Calculated mean nearest-neighbour distance, electron affinity, ionisation energy and band gap of sheets that contain silicon

We begin with a table of 9 sheets that contain silicon. It shows the mean nearest-neighbour distance, electron affinity, ionisation energy and band gap of each crystal, calculated in VASP with r2SCAN.

| crystal | mean nearest-neighbour distance (Å) | electron affinity (eV) | ionisation energy (eV) | band gap (eV) |
|---|---|---|---|---|
| ZnSiCl6 | 2.252 | 3.48 | 7.89 | 4.4 |
| InSiS3 | 2.244 | 4.24 | 6.59 | 2.4 |
| SiAs | 2.357 | 3.69 | 5.74 | 2.0 |
| Cd3SiPb2Cl18 | 2.469 | 6.22 | 8.05 | 1.8 |
| InSiTeS2 | 2.320 | 4.29 | 6.11 | 1.8 |
| Zn3Si2PbCl18 | 2.324 | 6.18 | 7.96 | 1.8 |
| SiSn2S6 | 2.393 | 5.24 | 6.92 | 1.7 |
| Si5C3 | 1.851 | 3.30 | 4.97 | 1.7 |
| Hg3SiPb2Cl18 | 2.475 | 6.20 | 7.85 | 1.7 |

When we compare electron affinity and ionisation energy, we find that the two tend to rise together: a larger electron affinity mostly goes with a higher ionisation energy. The tendency does not hold for every pair. Compare InSiTeS2 and ZnSiCl6: InSiTeS2 has the larger electron affinity (4.29 eV against 3.48 eV), while its ionisation energy is lower (6.11 eV against 7.89 eV).